**A computational survey of mean nearest-neighbour distance, band gap and density in crystals of space group R-3m**

Using SIESTA 5.4.2 at the PBEsol+D3(BJ) level, we have calculated the mean nearest-neighbour distance, band gap and density of 10 crystals of space group R-3m. The results are collected in the table below. The mean atomic mass listed in the table is obtained from the composition alone and not from the calculations.

```
crystal,mean nearest-neighbour distance (Å),band gap (eV),mean atomic mass (u),density (g/cm³)
BaCaC2O6,1.5625,4.298,29.7,3.63
Ca2IN,2.6364,2.144,55.3,4.32
MgI2,2.8960,3.005,92.7,4.85
KLaTe2,3.2391,1.331,108.3,5.06
KCd4P3,2.6482,0.000,72.7,5.34
Sb2TeSe2,2.8798,0.000,105.8,6.49
Sb2Te3,3.0267,0.000,125.3,6.80
Bi2S3,2.7792,0.257,102.8,7.04
Bi2Te2S,2.9878,0.000,141.0,7.96
LuOF,2.2548,5.141,70.0,9.57
```

A higher mean atomic mass is, for the most part, accompanied by a smaller band gap. One exception is KLaTe2 relative to KCd4P3. The mean atomic mass is 108.3 u for KLaTe2 and 72.7 u for KCd4P3, but the band gap of KLaTe2, 1.331 eV, is larger than the 0.000 eV of KCd4P3. Averaged over the 4 crystals that contain tellurium, the band gap is 0.333 eV. For the other crystals the mean is 2.474 eV.